### Calculated density of states near the Fermi level, distance to the site's neighbours and change in volume per atom of point defects in crystals that contain hafnium

The table lists density of states near the Fermi level, distance to the site's neighbours and change in volume per atom for 18 point defects in crystals that contain hafnium. All values were calculated with SCAN in VASP.

```json
[
  {"crystal": "Hf4C3N", "crystal structure": "R-3m", "defect": "25% Zr", "DOS within 0.4 eV of the Fermi level (states/eV per atom)": 0.138, "mean distance to neighbours (Å)": 2.348, "change in volume (%)": 1.56},
  {"crystal": "Hf2Ti3C2N3", "crystal structure": "I4/mmm", "defect": "25% P", "DOS within 0.4 eV of the Fermi level (states/eV per atom)": 0.366, "mean distance to neighbours (Å)": 2.328, "change in volume (%)": 5.69},
  {"crystal": "Hf2TiC2N", "crystal structure": "I4mm", "defect": "Mo-doped, cell of 30 atoms", "DOS within 0.4 eV of the Fermi level (states/eV per atom)": 0.196, "mean distance to neighbours (Å)": 2.276, "change in volume (%)": -0.95},
  {"crystal": "Zr4Hf3C2N5", "crystal structure": "I4mm", "defect": "20% O", "DOS within 0.4 eV of the Fermi level (states/eV per atom)": 0.283, "mean distance to neighbours (Å)": 2.315, "change in volume (%)": 0.00},
  {"crystal": "HfN", "crystal structure": "rock salt", "defect": "12.5% S", "DOS within 0.4 eV of the Fermi level (states/eV per atom)": 0.238, "mean distance to neighbours (Å)": 2.468, "change in volume (%)": 6.30},
  {"crystal": "HfTi2CN2", "crystal structure": "P3m1", "defect": "25% V", "DOS within 0.4 eV of the Fermi level (states/eV per atom)": 0.375, "mean distance to neighbours (Å)": 2.128, "change in volume (%)": -1.81},
  {"crystal": "HfTiSi4", "crystal structure": "Amm2", "defect": "25% Ga", "DOS within 0.4 eV of the Fermi level (states/eV per atom)": 0.277, "mean distance to neighbours (Å)": 2.671, "change in volume (%)": 1.98},
  {"crystal": "HfFe2", "crystal structure": "cubic Laves", "defect": "25% Mn", "DOS within 0.4 eV of the Fermi level (states/eV per atom)": 0.596, "mean distance to neighbours (Å)": 2.483, "change in volume (%)": 0.89},
  {"crystal": "Zr3HfC2N2", "crystal structure": "Cm", "defect": "25% S", "DOS within 0.4 eV of the Fermi level (states/eV per atom)": 0.283, "mean distance to neighbours (Å)": 2.490, "change in volume (%)": 5.58},
  {"crystal": "HfC", "crystal structure": "rock salt", "defect": "Sc-doped, cell of 32 atoms", "DOS within 0.4 eV of the Fermi level (states/eV per atom)": 0.136, "mean distance to neighbours (Å)": 2.332, "change in volume (%)": 0.12},
  {"crystal": "Hf4NbC5", "crystal structure": "I4/mmm", "defect": "10% O", "DOS within 0.4 eV of the Fermi level (states/eV per atom)": 0.206, "mean distance to neighbours (Å)": 2.327, "change in volume (%)": -0.48},
  {"crystal": "ZrHf2TiSi8", "crystal structure": "C222", "defect": "12.5% Al", "DOS within 0.4 eV of the Fermi level (states/eV per atom)": 0.396, "mean distance to neighbours (Å)": 2.779, "change in volume (%)": 1.92},
  {"crystal": "HfTiN2", "crystal structure": "P4/mmm", "defect": "25% C", "DOS within 0.4 eV of the Fermi level (states/eV per atom)": 0.337, "mean distance to neighbours (Å)": 2.198, "change in volume (%)": 1.64},
  {"crystal": "HfNbWC3", "crystal structure": "P3m1", "defect": "16.7% N", "DOS within 0.4 eV of the Fermi level (states/eV per atom)": 0.313, "mean distance to neighbours (Å)": 2.286, "change in volume (%)": -0.18},
  {"crystal": "HfTi3Si8", "crystal structure": "Amm2", "defect": "12.5% In", "DOS within 0.4 eV of the Fermi level (states/eV per atom)": 0.272, "mean distance to neighbours (Å)": 2.892, "change in volume (%)": 5.47},
  {"crystal": "Hf2Ti2CN3", "crystal structure": "R3m", "defect": "12.5% Zr", "DOS within 0.4 eV of the Fermi level (states/eV per atom)": 0.333, "mean distance to neighbours (Å)": 2.247, "change in volume (%)": 0.38},
  {"crystal": "HfNbCN", "crystal structure": "R3m", "defect": "Mo-doped, cell of 28 atoms", "DOS within 0.4 eV of the Fermi level (states/eV per atom)": 0.310, "mean distance to neighbours (Å)": 2.261, "change in volume (%)": -0.74},
  {"crystal": "Zr3HfN4", "crystal structure": "P-3m1", "defect": "16.7% Ti", "DOS within 0.4 eV of the Fermi level (states/eV per atom)": 0.264, "mean distance to neighbours (Å)": 2.209, "change in volume (%)": -2.57}
]
```

- A larger change in volume per atom mostly goes with a larger distance to the site's neighbours here.
- Against this trend, the distance to the site's neighbours of HfTiN2 with 25% C (2.198 Å) is smaller than that of Hf4NbC5 with 10% O (2.327 Å), even though the change in volume per atom of HfTiN2 with 25% C (1.64 %) is larger than that of Hf4NbC5 with 10% O (-0.48 %).
- The largest change in volume per atom is found for HfN with 12.5% S (6.30 %), the smallest for Zr3HfN4 with 16.7% Ti (-2.57 %).